### Films that contain silicon: density of states near the Fermi level and work function

Here we have 9 films that contain silicon, and the table gives their density of states near the Fermi level and work function as we calculate them with PBEsol in GPAW 26.7.0.

| crystal | crystal structure | film | DOS within 0.2 eV of the Fermi level (states/eV per atom) | work function (eV) |
|---|---|---|---|---|
| Ba2Si3Ge(010) | Imm2 | 7.1 Å | 0.45 | 3.202 |
| YTaSi2(010) | Pmc2_1 | 10.6 Å | 0.59 | 3.282 |
| Ta3Al2Si(110) | – | 12 Å, Si at the surface | 0.56 | 3.849 |
| Ti2SiGe3(100) | C2 | 6.4 Å | 0.66 | 4.315 |
| TiPtSi2(010) | P2_1/m | 7.4 Å | 0.79 | 4.461 |
| Si2GeC(11-20) | P3m1 | 3.4 Å | 0.11 | 4.531 |
| TaNiSi(110) | half-Heusler | 4.0 Å | 1.47 | 4.537 |
| BeOs4Si2Ge(110) | – | 8 Å, Ge at the surface | 0.56 | 4.878 |
| PdPtSi2(010) | Pmc2_1 | 6.0 Å | 0.52 | 4.923 |

Work function goes up and down with no clear relation to density of states near the Fermi level in these crystals. Of all these crystals, Si2GeC(11-20) shows the lowest density of states near the Fermi level at 0.11 states/eV per atom, while TaNiSi(110) reaches 1.47 states/eV per atom, the highest density of states near the Fermi level here. If we split the table, the 3 crystals that contain tantalum average 0.87 states/eV per atom in density of states near the Fermi level, while the rest average 0.52 states/eV per atom.